**Lattice parameter a and lattice parameter b of crystals of space group Pmn2_1**

We calculated the lattice parameter a and lattice parameter b of 6 crystals of space group Pmn2_1 with RPBE in VASP 6.6.1, and the results are listed below. The mean atomic mass is not a result of the calculations. It follows directly from the formula.

```
crystal,mean atomic mass (u),a (Å),b (Å)
Pt2SiGe,122.72,3.68,5.8491
Ir2SiGe,121.29,3.49,5.6294
Al2SeS,41.25,3.79,5.9533
Pd2SiGe,78.39,3.46,5.8816
Co2SiGe,54.65,3.01,5.5144
Ni2SiGe,54.53,3.42,5.3681
```

A larger lattice parameter b mostly goes with a larger lattice parameter a here, although the trend is not strict. Not all crystals follow this pattern. The lattice parameter b is larger for Pd2SiGe (5.8816 Å) than for Pt2SiGe (5.8491 Å), whereas the lattice parameter a of Pd2SiGe (3.46 Å) is smaller than that of Pt2SiGe (3.68 Å). No crystal here goes above the lattice parameter a of Al2SeS, which is 3.79 Å, or below that of Co2SiGe, which is 3.01 Å.